We calculated the band gap, lattice parameter a and density of 9 crystals of space group R-3c with TPSS, using VASP, and collected the results in this table. The mean atomic mass is taken from the formula rather than from the calculations.

```json
[
  {"crystal": "MgCO3", "mean atomic mass (u)": 16.9, "band gap (eV)": 5.23, "a (Å)": 4.67, "density (g/cm³)": 3.0},
  {"crystal": "CsSrF3", "mean atomic mass (u)": 55.5, "band gap (eV)": 6.79, "a (Å)": 6.80, "density (g/cm³)": 4.2},
  {"crystal": "CaNbO3", "mean atomic mass (u)": 36.2, "band gap (eV)": 0.00, "a (Å)": 5.64, "density (g/cm³)": 4.8},
  {"crystal": "SrTiO3", "mean atomic mass (u)": 36.7, "band gap (eV)": 2.00, "a (Å)": 5.56, "density (g/cm³)": 5.0},
  {"crystal": "SrZrO3", "mean atomic mass (u)": 45.4, "band gap (eV)": 3.79, "a (Å)": 5.86, "density (g/cm³)": 5.3},
  {"crystal": "YAlO3", "mean atomic mass (u)": 32.8, "band gap (eV)": 5.14, "a (Å)": 5.28, "density (g/cm³)": 5.3},
  {"crystal": "SrNbO3", "mean atomic mass (u)": 45.7, "band gap (eV)": 0.00, "a (Å)": 5.73, "density (g/cm³)": 5.7},
  {"crystal": "SrSnO3", "mean atomic mass (u)": 50.9, "band gap (eV)": 1.87, "a (Å)": 5.81, "density (g/cm³)": 6.2},
  {"crystal": "SrHfO3", "mean atomic mass (u)": 62.8, "band gap (eV)": 4.22, "a (Å)": 5.81, "density (g/cm³)": 7.6}
]
```

The lattice parameter a ranges from 4.67 Å for MgCO3 up to 6.80 Å for CsSrF3. The lattice parameter a and the mean atomic mass mostly move together, so a larger lattice parameter a usually means a higher mean atomic mass. SrZrO3 doesn't follow this tendency: its lattice parameter a is larger than that of SrSnO3 (5.86 Å against 5.81 Å), yet its mean atomic mass is lower (45.4 u against 50.9 u). The mean lattice parameter a is 5.93 Å across the 6 crystals that contain strontium, compared with 5.20 Å across the others.